For 16 crystals that contain fluorine, the table gives the formation energy, volume per atom and maximum atomic spin moment as we calculate them with PBE+U, using VASP.

| crystal | formation energy (eV/atom) | volume per atom (Å³) | max. spin moment of an atom (μB) |
|---|---|---|---|
| Cs2ZrNi3F12 (R-3m) | -3.017 | 17.07 | 1.8 |
| Li2V3O4F4 (Pm) | -2.835 | 11.49 | 1.9 |
| V2AgF7 (C2/c) | -2.833 | 14.31 | 1.9 |
| BaVCuF6 (P-31c) | -3.088 | 16.78 | 2.0 |
| MgCr2F10 (C2) | -2.899 | 13.55 | 2.0 |
| RbKCrF5 (C2/m) | -3.116 | 16.67 | 2.9 |
| CrCu3F7 (C2/c) | -2.048 | 14.01 | 2.9 |
| V3CrO6F2 (Amm2) | -2.618 | 11.04 | 2.9 |
| VFe2O3F3 (Pmn2_1) | -2.358 | 11.83 | 3.8 |
| CsNa2Fe2F7 (I4/mmm) | -2.753 | 15.28 | 3.8 |
| V3MnO6F2 (Amm2) | -2.548 | 10.89 | 4.1 |
| RbKFe2F8 (Pmmn) | -2.853 | 15.58 | 4.4 |
| Li2Fe2F7 (Imm2) | -2.786 | 12.92 | 4.4 |
| CsKMnF4 (P4/mmm) | -2.988 | 19.18 | 4.7 |
| Rb2MnCoF6 (P4/mmm) | -2.839 | 15.34 | 4.7 |
| Sr2Mn2Zn5F18 (P-1) | -3.020 | 13.47 | 4.7 |

The formation energy is highest for CrCu3F7, at -2.048 eV/atom, and lowest for RbKCrF5, at -3.116 eV/atom. Crystals with a higher formation energy mostly have a smaller volume per atom. CrCu3F7 and Li2V3O4F4 go against this tendency. The formation energy of CrCu3F7 is higher (-2.048 eV/atom against -2.835 eV/atom), yet its volume per atom is larger (14.01 Å³ against 11.49 Å³). For the remaining crystals the mean formation energy is -2.853 eV/atom, while for the 4 that contain oxygen it is -2.590 eV/atom.